### Point defects in crystals that contain germanium: calculated distance to the site's neighbours and change in volume per atom

The table gives the distance to the site's neighbours and change in volume per atom of 14 point defects in crystals that contain germanium, all of which I computed at the PBEsol level using VASP 6.6.1.

\begin{tabular}{lrrrr}
\hline
crystal & crystal structure & defect & mean distance to neighbours (Å) & change in volume (\%) \\
\hline
ZnCu2GeTe4 & I-42m & In-doped, cell of 32 atoms & 2.77 & 0.9 \\
Co8Si7Ge & R3 & Au-doped, cell of 32 atoms & 2.62 & 2.8 \\
LaCrGe3 & P6\_3/mmc & 25\% W & 2.56 & 1.8 \\
SiGe2Sn & P3m1 & 5.56\% P & 2.51 & -0.3 \\
Ge3Sn & P-4m2 & 8.33\% Al & 2.47 & 0.2 \\
SiGe7 & R3m & 14.3\% As & 2.45 & 2.3 \\
Si9Ge & Imm2 & Ga-doped, cell of 30 atoms & 2.39 & 0.4 \\
Hf6Ni16Ge7 & Fm-3m & As-doped, cell of 29 atoms & 2.34 & 0.0 \\
Si6GeC5 & Cm & 16.7\% Sb & 2.30 & 9.0 \\
Si6GeSn2C7 & P3m1 & 14.3\% P & 2.23 & 7.3 \\
BeGeAsP & R3m & 14.3\% S & 2.20 & -0.6 \\
MgGeO3 & Cm & 25\% Ga & 2.04 & 1.7 \\
Si2GeSnO8 & Immm & 25\% Al & 1.90 & 1.8 \\
Si4Ge3Sn2C3 & P3m1 & 11.1\% N & 1.83 & 0.3 \\
\hline
\end{tabular}

I find the largest change in volume per atom for Si6GeC5 with 16.7% Sb and the smallest for BeGeAsP with 14.3% S, at 9.0 % and -0.6 % respectively. No consistent trend links the change in volume per atom to the distance to the site's neighbours among these crystals. Averaged over the 3 crystals that contain carbon, the change in volume per atom is 5.5 %. The remaining crystals average 1.0 %.